Calculated values only: density, transverse speed of sound and Poisson's ratio of 16 crystals of space group I-4m2 that contain arsenic, obtained with VASP at the PBEsol level.

| crystal | density (g/cm³) | transverse speed of sound (km/s) | Poisson's ratio |
|---|---|---|---|
| SrTaNiAs2 | 7.881 | 1.875 | 0.34 |
| In3As2N | 6.044 | 2.145 | 0.33 |
| AlIn2AsN2 | 5.932 | 2.212 | 0.38 |
| SrTiNiAs2 | 5.824 | 2.341 | 0.31 |
| Ga3As2N | 5.631 | 2.921 | 0.27 |
| GaIn2SbAs2 | 5.585 | 2.156 | 0.29 |
| GaIn2As3 | 5.507 | 2.336 | 0.28 |
| Ga3In2As4P | 5.261 | 2.626 | 0.27 |
| Ga2InAs2P | 5.126 | 2.716 | 0.27 |
| Ga5SbAs2P2 | 4.997 | 2.937 | 0.25 |
| Al2InAs2N | 4.854 | 2.696 | 0.32 |
| B3AsN2 | 4.616 | 6.921 | 0.16 |
| Ga2BAsP2 | 4.487 | 3.683 | 0.24 |
| Al3As2N | 3.829 | 3.485 | 0.29 |
| Al2InAsP2 | 3.709 | 3.233 | 0.28 |
| Al2BAs2P | 3.602 | 3.858 | 0.26 |

Broadly, where the density is higher, the transverse speed of sound is lower. Compare Ga3As2N with Ga3In2As4P. The density of Ga3As2N is 5.631 g/cm³, that of Ga3In2As4P 5.261 g/cm³, and yet the transverse speed of sound of Ga3As2N (2.921 km/s) is higher than that of Ga3In2As4P (2.626 km/s). Series with one element replaced by the next heavier one in its group: Al3As2N 3.829 g/cm³, Ga3As2N 5.631 g/cm³, In3As2N 6.044 g/cm³. The density increases at each step.